**Crystals that contain sulfur and their calculated shear modulus, band gap and elastic constant C44**

We take 13 crystals that contain sulfur and compare their shear modulus, band gap and elastic constant C44, calculated with PBEsol using the unnamed code.

| crystal | structure | shear modulus (GPa) | band gap (eV) | C44 (GPa) |
|---|---|---|---|---|
| ThSO | P4/nmm | 70.2 | 0.9 | 69.5 |
| ReMoS6 | P4/m | 56.5 | 0.0 | 24.2 |
| AlAuS2 | P6_3/mmc | 31.5 | 1.4 | 12.5 |
| Au4SO | P-43m | 3.0 | 1.1 | 2.7 |
| AlAgS2 | P3m1 | 35.7 | 1.8 | 24.2 |
| Hg6SeS5 | P3m1 | 15.3 | 0.0 | 12.9 |
| Pb3SeS2 | I4/mmm | 31.6 | 0.2 | 18.4 |
| K2ZrSb2S6 | P-3 | 17.7 | 1.5 | 11.8 |
| Ba2FeHgS4 | P4/mmm | 12.0 | 0.0 | 3.1 |
| SnSF2 | P4/mmm | 32.7 | 0.0 | 19.2 |
| HfSiS | P4/nmm | 99.4 | 0.0 | 97.0 |
| Zn2AlCuS4 | I-42m | 35.4 | 1.7 | 49.1 |
| BeCu3S4 | P-43m | 31.2 | 0.0 | 39.2 |

Sort by shear modulus and the elastic constant C44 mostly climbs along, though a few crystals step out of line. Compare SnSF2 and BeCu3S4. The shear modulus of SnSF2 is higher (32.7 GPa against 31.2 GPa), but its elastic constant C44 is lower (19.2 GPa against 39.2 GPa). The highest shear modulus belongs to HfSiS, at 99.4 GPa, and the lowest shear modulus to Au4SO, at 3.0 GPa.